**On the density and volume per atom of crystals of space group P4/mmm**

For 8 crystals of space group P4/mmm, the density and volume per atom were calculated with revTPSS, using VASP 6.6.1. The results are collected in the following table. Unlike the other columns, the mean atomic mass was not calculated but taken from the chemical formula.

| crystal | density (g/cm³) | volume per atom (Å³) | mean atomic mass (u) |
|---|---|---|---|
| LiSbS2 | 4.05 | 19.77 | 48 |
| Ti4Nb3Al9 | 4.61 | 16.04 | 45 |
| Ge2TeS | 5.46 | 23.18 | 76 |
| TaNbAl6 | 5.78 | 15.66 | 54 |
| Sn2TeS | 5.83 | 28.27 | 99 |
| Pb2TeS | 7.81 | 30.52 | 144 |
| AlNi6Si | 7.99 | 10.58 | 51 |
| Yb2SO | 9.07 | 18.05 | 99 |

Crystals with a larger volume per atom tended to have a higher mean atomic mass as well. This did not hold for LiSbS2 and TaNbAl6. The volume per atom of LiSbS2 was larger (19.77 Å³ against 15.66 Å³), while its mean atomic mass was lower (48 u against 54 u).

The comparison of Ti4Nb3Al9 with AlNi6Si gave one more exception. In spite of the larger volume per atom of Ti4Nb3Al9, 16.04 Å³ compared with 10.58 Å³, its mean atomic mass of 45 u was lower than the 51 u of AlNi6Si. Among the crystals of the table, Pb2TeS had the largest volume per atom, at 30.52 Å³, and AlNi6Si the smallest, at 10.58 Å³. The 3 crystals that contain tellurium had a mean volume per atom of 27.32 Å³, the others one of 16.02 Å³.